This section reports the maximum gap near the Fermi level, maximum shift of a host atom and maximum atomic spin moment of 10 point defects in crystals that contain oxygen. The values were calculated with Quantum ESPRESSO 7.5, using PBEsol.

```
crystal,crystal structure,defect,max. gap near the Fermi level (eV),max. shift of a host atom (Å),max. spin moment of an atom (μB)
ZrMnO3,R-3,"Mn interstitial, cell of 41 atoms",1.0,0.51,3.91
ZrHf3O8,P-42m,"Hf vacancy (site 2 of 2), cell of 23 atoms",3.2,0.28,0.60
MgZnO2,R-3m,"F interstitial, cell of 29 atoms",1.5,0.98,0.58
MgV2O6,C2/m,"V vacancy, cell of 26 atoms",1.5,0.85,0.54
ScGaIn2O6,R3,"In vacancy (site 2 of 2), cell of 39 atoms",2.4,0.28,0.38
Ga3InO6,R3,"F interstitial, cell of 41 atoms",1.9,0.23,0.21
K6MgO4,P6_3mc,"K-on-Mg antisite, cell of 44 atoms",2.1,0.37,0.21
Mg2SiGeO6,R3,"Mg-on-Ge antisite, cell of 40 atoms",4.6,0.17,0.15
LiO,P-62m,"Li interstitial, cell of 37 atoms",0.7,0.27,0.15
MgCO3,R-3c,"Mg vacancy, cell of 39 atoms",5.0,0.14,0.10
```

The maximum shifts of a host atom roughly follow the maximum atomic spin moments, with the larger maximum shifts of a host atom found mostly among the crystals of larger maximum atomic spin moment. A counterexample is the Mn interstitial in ZrMnO3, whose maximum atomic spin moment (3.91 μB) is larger than that of the F interstitial in MgZnO2 (0.58 μB) but whose maximum shift of a host atom (0.51 Å) is smaller than the value for the F interstitial in MgZnO2 (0.98 Å). The maximum atomic spin moments range from 0.10 μB for the Mg vacancy in MgCO3 to 3.91 μB for the Mn interstitial in ZrMnO3.